## Minimum direct gaps of crystals that contain boron

Calculated minimum direct gaps of 6 crystals that contain boron (PBE, GPAW 26.7.0). Geometries come from a prior relaxation with PBEsol. The mean atomic mass is not calculated but follows from the formula.

```
crystal,structure,mean atomic mass (u),minimum direct gap (eV)
VBS4,I-4,32,0.6
Al5BAs6,Pmm2,50,0.9
Al2BP3,I-4m2,26,1.1
Al3B3AsN5,Cm,22,1.1
NaBF4,Cmcm,18,8.3
BN,wurtzite,12,8.4
```

The minimum direct gap ranges from 0.6 eV for VBS4 to 8.4 eV for BN. A higher mean atomic mass tends to go with a smaller minimum direct gap, with some exceptions. Compared with VBS4, Al5BAs6 has the higher mean atomic mass (50 u against 32 u), yet its minimum direct gap of 0.9 eV is larger than the 0.6 eV of VBS4. The 3 crystals that contain aluminium have a mean minimum direct gap of 1.0 eV, the others one of 5.8 eV.